# Computed work function and density of states near the Fermi level of films that contain ruthenium

Calculated work function and density of states near the Fermi level of 6 films that contain ruthenium are collected in the table. All values were obtained with vdW-DF-C09 in SIESTA 5.4.2. The geometries entering these calculations had been relaxed with PBEsol.

```
crystal       crystal structure    film  work function (eV)  DOS within 0.2 eV of the Fermi level (states/eV per atom)
ZrRuP(010)                 Pnma   3.9 Å                3.94                                                        0.8
RuO2(001)                rutile   6.2 Å                4.43                                                        0.6
RuRe(10-10)                R-3m   5.5 Å                4.48                                                        1.2
Al4CuRu(100)               I422  11.9 Å                4.06                                                        0.5
Co4Ru(001)                 C2/m   5.3 Å                4.13                                                        1.6
RuWO4(010)                 Cmmm   6.8 Å                5.55                                                        0.5
```

RuO2(001) and RuRe(10-10) have nearly the same work function (4.43 eV and 4.48 eV) but clearly different values of the density of states near the Fermi level (0.6 states/eV per atom and 1.2 states/eV per atom). In this table, the work function and the density of states near the Fermi level vary largely independently of each other.